### A table of distance to the site's neighbours, change in volume per atom and substitution energy for point defects in crystals that contain vanadium

Here we have calculated the distance to the site's neighbours, change in volume per atom and substitution energy for 6 point defects in crystals that contain vanadium, using MACE-MPA-0 as the method and MACE as the program, and collected the results in a table.

| crystal | crystal structure | defect | mean distance to neighbours (Å) | change in volume (%) | substitution energy (eV) |
|---|---|---|---|---|---|
| VB2 | P6/mmm | Al-doped, cell of 24 atoms | 1.910 | 4.99 | 3.58 |
| Ta2VC3 | Immm | Mo-doped, cell of 30 atoms | 2.205 | -0.31 | 1.26 |
| HfV2 | cubic Laves | Ta-doped, cell of 24 atoms | 2.597 | 1.91 | -0.25 |
| NbVC2 | P-6m2 | S-doped, cell of 36 atoms | 2.351 | 1.87 | -0.80 |
| ScTa2V | Pmm2 | Nb-doped, cell of 32 atoms | 2.995 | -1.00 | -0.90 |
| TiVSi2 | Cmmm | Y-doped, cell of 32 atoms | 3.048 | 6.81 | -1.72 |

It is worth checking whether the distance to the site's neighbours and the change in volume per atom are related, but in this table there is no clear connection between them.